The following table summarises calculated change in volume per atom and substitution energy for 9 point defects in crystals that contain palladium, obtained with r2SCAN in VASP 6.6.1.

| crystal | crystal structure | defect | change in volume (%) | substitution energy (eV) |
|---|---|---|---|---|
| Sr2PdO3 | Immm | F-doped, cell of 30 atoms | 0.930 | -1.180 |
| Pd2As | P-62m | Si-doped, cell of 27 atoms | -0.574 | -0.868 |
| ZrPdSn | half-Heusler | Al-doped, cell of 24 atoms | -0.711 | 0.862 |
| CuPd | CsCl type | Pt-doped, cell of 32 atoms | 1.123 | 0.526 |
| ZnPd6Pb | P4/mmm | Al-doped, cell of 32 atoms | -1.934 | -1.294 |
| AlPd | CsCl type | Cd-doped, cell of 32 atoms | 1.368 | 1.001 |
| Ga5Pd | I4/mcm | Au-doped, cell of 24 atoms | 1.595 | 1.289 |
| LaPd2Ge2 | I4/mmm | Sr-doped, cell of 25 atoms | 0.389 | 0.895 |
| Sr2InPd2 | C2/c | Hg-doped, cell of 30 atoms | -0.328 | 0.352 |

On the whole, the substitution energy follows the change in volume per atom, with crystals of larger change in volume per atom mostly showing a higher substitution energy. A counterexample is provided by F-doped Sr2PdO3, whose change in volume per atom of 0.930 % is larger than the -0.711 % of Al-doped ZrPdSn, while its substitution energy of -1.180 eV is lower than that of Al-doped ZrPdSn, which is 0.862 eV. The substitution energy ranges from -1.294 eV for Al-doped ZnPd6Pb to 1.289 eV for Au-doped Ga5Pd.